Table of density of states near the Fermi level and net spin moment per atom for crystals of four elements

For 12 crystals of four elements we computed the density of states near the Fermi level and net spin moment per atom with r2SCAN in VASP 6.6.1, and the results are collected in the table. Before these calculations, the structures had already been relaxed with PBE. These results do not establish that all of the crystals can be made. Some of them have so far existed only on paper.

```
crystal,structure,DOS within 0.2 eV of the Fermi level (states/eV per atom),net moment per atom (μB)
MnPtSiGe,P2_1,0.42,0.56
Ba2HfVO6,P4/mmm,0.20,0.10
LaLuCrGa6,F-43m,0.36,0.26
Ca2NbFeO6,P4/mmm,0.13,0.47
MnNi3Pt3Ru,P4mm,0.63,1.20
Sr2MnCoO6,Fm-3m,0.45,0.75
Sr2TiRuO6,P4/mmm,0.38,0.20
Rb2MnAuCl6,P-3m1,0.40,0.40
HfVAsP,Imm2,0.33,0.24
BaMnIrAs2,I-4m2,0.58,0.62
Fe3Mo3GeSn,Pm,0.55,0.91
FeCoNiPt,Pmmm,0.50,1.50
```

Sorted from the largest net spin moment per atom to the smallest net spin moment per atom, the list starts with FeCoNiPt at 1.50 μB and ends with Ba2HfVO6 at 0.10 μB. Most crystals with a higher density of states near the Fermi level also show a larger net spin moment per atom, but this holds as a tendency rather than a rule. The tendency does not hold for Sr2TiRuO6 and Ca2NbFeO6. The density of states near the Fermi level of Sr2TiRuO6 is higher, 0.38 states/eV per atom compared with 0.13 states/eV per atom, but its net spin moment per atom, 0.20 μB, is smaller than that of Ca2NbFeO6, 0.47 μB. A further exception is BaMnIrAs2 compared with FeCoNiPt: BaMnIrAs2 has the higher density of states near the Fermi level (0.58 states/eV per atom against 0.50 states/eV per atom), yet its net spin moment per atom is smaller (0.62 μB against 1.50 μB). Of the crystals in the table, 3 contain platinum. Their mean net spin moment per atom is 1.09 μB, while the others have a mean of 0.44 μB.